We computed the formation energy, mean nearest-neighbour distance and density of 14 crystals of space group Imm2 with PBE in GPAW 26.7.0. The values are listed below. The mean atomic mass is given for reference. It depends only on the formula and was not computed.

| crystal | formation energy (eV/atom) | mean nearest-neighbour distance (Å) | density (g/cm³) | mean atomic mass (u) |
|---|---|---|---|---|
| LaYAl2O6 | -3.25 | 2.002 | 5.8 | 37.8 |
| Sc2GeTe2S2 | -1.02 | 2.593 | 4.5 | 68.8 |
| Ti2Ta2NbC5 | -0.78 | 2.196 | 9.4 | 61.1 |
| LaCeAl2Si2 | -0.63 | 2.705 | 4.8 | 64.9 |
| HfTi3Si8 | -0.55 | 2.520 | 5.1 | 45.6 |
| Ta2NbV2C5 | -0.54 | 2.147 | 9.8 | 61.7 |
| In2Se3 | -0.53 | 2.592 | 5.0 | 93.3 |
| SnPb4Te2SeS2 | -0.42 | 3.000 | 7.3 | 134.6 |
| Cd4HgTe5 | -0.41 | 2.857 | 5.9 | 128.8 |
| Zn4HgTe5 | -0.41 | 2.688 | 6.0 | 110.0 |
| AlGa2Sb2As | -0.23 | 2.603 | 4.8 | 80.8 |
| AlGa4Sb5 | -0.17 | 2.688 | 5.1 | 91.5 |
| ZrSi4C5 | -0.11 | 1.922 | 3.8 | 26.4 |
| Ga2MoB2 | 0.16 | 2.040 | 6.7 | 51.4 |

Among the crystals in the table, Ta2NbV2C5 has the highest density (9.8 g/cm³) and ZrSi4C5 has the lowest density (3.8 g/cm³). Knowing the mean atomic mass of a crystal in this set tells one little about its density. For the 3 crystals that contain carbon, the mean density comes to 7.7 g/cm³. The other crystals give a mean of 5.5 g/cm³.